# Crystals that contain oxygen: calculated maximum zone-centre phonon frequency without LO shift and elastic constant C33

Below are the calculated maximum zone-centre phonon frequency without LO shift and elastic constant C33 of 9 crystals that contain oxygen. All values come from PET-OMAD-S calculations in UPET 0.3.1.

```
crystal    structure  max. phonon at Γ, no LO shift (cm⁻¹)  C33 (GPa)
BeO         wurtzite                                862.07     476.74
ScPO4       I4_1/amd                               1052.67     392.15
LaYO3          P-6m2                                593.62     290.14
Sr2VInO6      P4/mmm                                819.10     276.45
YTaO4       I4_1/amd                                914.74     252.25
MgCdGe2O6         R3                                674.99     232.84
CrW3O12          R-3                                993.00     120.61
BaSrWMoO8        I-4                                903.83      88.02
LiIO3           P6_3                                730.67      59.20
```

The highest maximum zone-centre phonon frequency without LO shift belongs to ScPO4 (1052.67 cm⁻¹). The lowest belongs to LaYO3 (593.62 cm⁻¹). For these crystals, the elastic constant C33 and the maximum zone-centre phonon frequency without LO shift appear unrelated.